For 6 crystals of space group P4mm I calculated the lattice parameter a and density with r2SCAN-L, using VASP 6.6.1, and the following table sets out the results.

| crystal | a (Å) | density (g/cm³) |
|---|---|---|
| Al3NiCuIr | 2.9585 | 8.563 |
| Al3NiCuPt | 2.9856 | 8.398 |
| Al3NiIrRu | 2.9908 | 9.255 |
| Al3NiPtRu | 3.0423 | 9.103 |
| Ni2Pd2SiGe | 3.5909 | 8.974 |
| Ni2Pt2SiGe | 3.6181 | 12.584 |

If I compare two crystals from the table, the one with the higher density more often than not has the larger lattice parameter a. I would point to Al3NiIrRu and Ni2Pd2SiGe as a case that goes against this. Although Al3NiIrRu has the higher density (9.255 g/cm³, compared with 8.974 g/cm³), its lattice parameter a (2.9908 Å) is smaller than that of Ni2Pd2SiGe (3.5909 Å). Of the crystals in the table, Ni2Pt2SiGe has the largest lattice parameter a (3.6181 Å) and Al3NiCuIr the smallest (2.9585 Å).